For 11 crystals of space group Pmn2_1 that contain silicon, the lattice parameter a and density given below were calculated with PET-OMAD-S, using UPET 0.3.1.

| crystal | a (Å) | density (g/cm³) |
|---|---|---|
| Sc2Ru2SiGe | 4.16 | 6.790 |
| ZrPtSi2 | 4.08 | 9.209 |
| SiGe7 | 3.97 | 4.983 |
| TiNiSiGe | 3.91 | 6.455 |
| LaTiSi2 | 3.79 | 5.295 |
| ZrHfSi2 | 3.76 | 7.958 |
| ZrTiSi2 | 3.69 | 5.097 |
| ScNbSi2 | 3.67 | 4.992 |
| ScVSi2 | 3.62 | 4.211 |
| AgIrSi2 | 3.56 | 9.799 |
| SiGeO4 | 2.78 | 5.283 |

The density is highest for AgIrSi2, at 9.799 g/cm³, and lowest for ScVSi2, at 4.211 g/cm³. Among the crystals listed, the lattice parameter a gives no clear indication of the density. LaTiSi2 and ZrHfSi2 have nearly the same lattice parameter a (3.79 Å and 3.76 Å) but clearly different values of density (5.295 g/cm³ and 7.958 g/cm³).